Listed below are 12 crystals of space group P4/nmm together with their quasiparticle mass enhancement and maximum instantaneous d-shell moment, as calculated with PBEsol+DMFT in w2dynamics 1.1.5 on the bands of Quantum ESPRESSO 7.5. The geometries used here come from an earlier relaxation with r2SCAN. DMFT describes the paramagnet at 600 K.

```
crystal  mass enhancement  max. instantaneous moment of a d shell (μB)
WMoSi4               1.03                                        1.664
TiWSi4               1.09                                        1.636
TiTaSi               1.12                                        1.627
NiPtGe               1.12                                        0.960
PtRu                 1.13                                        1.595
TiAu                 1.15                                        1.659
ZrTiGe               1.16                                        1.646
NbCrN                1.22                                        1.913
TiVGe                1.24                                        1.848
TaV                  1.26                                        1.914
CaFePF               1.42                                        1.710
Cr4GaIn              1.78                                        2.359
```

Crystals with a larger maximum instantaneous d-shell moment mostly show a larger quasiparticle mass enhancement too, even if a few do not follow this pattern. One exception is WMoSi4: its maximum instantaneous d-shell moment of 1.664 μB is larger than that of PtRu (1.595 μB), but its quasiparticle mass enhancement, 1.03, is smaller than the 1.13 of PtRu. For NbCrN and CaFePF, the maximum instantaneous d-shell moment values are 1.913 μB and 1.710 μB, respectively, so NbCrN has the larger maximum instantaneous d-shell moment. Its quasiparticle mass enhancement of 1.22 is nevertheless smaller than the 1.42 of CaFePF, which again goes against the tendency. The quasiparticle mass enhancement spans a range from 1.03 for WMoSi4 to 1.78 for Cr4GaIn. If we separate out the 3 crystals that contain silicon, their mean quasiparticle mass enhancement comes to 1.08, while the rest average 1.28.